## Computed distance to the site's neighbours and change in volume per atom: point defects in crystals that contain lithium

The distance to the site's neighbours and change in volume per atom of 10 point defects in crystals that contain lithium in this table come from PET-OMAD-S calculations in UPET 0.3.1.

\begin{tabular}{lrrrr}
\hline
crystal & crystal structure & defect & mean distance to neighbours (Å) & change in volume (\%) \\
\hline
LiNbO3 & R3c & 25\% Cd & 2.340 & 5.21 \\
LiCd & R-3m & 25\% In & 3.008 & 3.23 \\
LiH & rock salt & Na-doped, cell of 54 atoms & 2.138 & 2.55 \\
LiAsSe2 & C2/m & Sn-doped, cell of 32 atoms & 2.718 & 0.81 \\
Li2CdPd & Heusler & 12.5\% In & 2.696 & 0.20 \\
LiBi & P4/mmm & 25\% Zn & 3.205 & -0.25 \\
LiAg3 & P6\_3/mmc & 16.7\% Zn, +3\% biaxial strain in the (0001) plane & 2.845 & -0.29 \\
LiC & Immm & 6.25\% Mg, −1.5\% biaxial strain in the (100) plane & 2.156 & -0.30 \\
Li3Ag3Sn2 & Pmmm & 8.33\% Zn & 2.869 & -1.01 \\
Li3Ag & P6\_3/mmc & Cu-doped, cell of 24 atoms & 2.749 & -3.80 \\
\hline
\end{tabular}

Between the distance to the site's neighbours and the change in volume per atom of these crystals no clear connection appears. The largest distance to the site's neighbours belongs to LiBi with 25% Zn (3.205 Å), the smallest to Na-doped LiH (2.138 Å). Sn-doped LiAsSe2 and Cu-doped Li3Ag match in distance to the site's neighbours (2.718 Å against 2.749 Å) but not in change in volume per atom (0.81 % against -3.80 %).